Point defects in crystals that contain tin, calculated change in volume per atom and distance to the site's neighbours

The following table contains calculated change in volume per atom and distance to the site's neighbours for 7 point defects in crystals that contain tin. The calculations used optPBE-vdW as implemented in VASP.

```
crystal	crystal structure	defect	change in volume (%)	mean distance to neighbours (Å)
Ba5Ga5Sn	P-6m2	Pb-doped, cell of 44 atoms	0.198	3.568
Y3SnC	Pm-3m	Cd-doped, cell of 40 atoms	0.209	3.451
Sn2Sb2Te4S	P-3m1	Se-doped, cell of 36 atoms	-0.687	3.109
SnSb4Se7	P-3m1	P-doped, cell of 48 atoms	-1.212	2.902
SnSe2	CdI2 type	Si-doped, cell of 27 atoms	-1.998	2.558
Cu2ZnSnSe4	I-42m	12.5% Ge	0.029	2.521
SnO2	P4_2/mnm	Y-doped, cell of 24 atoms	3.417	2.230
```

Among the crystals listed, the distance to the site's neighbours gives no clear indication of the change in volume per atom. Among the crystals, the 3 that contain selenium average -1.060 % in change in volume per atom, against 0.784 % for the remainder. Of the crystals listed, Y-doped SnO2 has the largest change in volume per atom (3.417 %) and Si-doped SnSe2 the smallest (-1.998 %).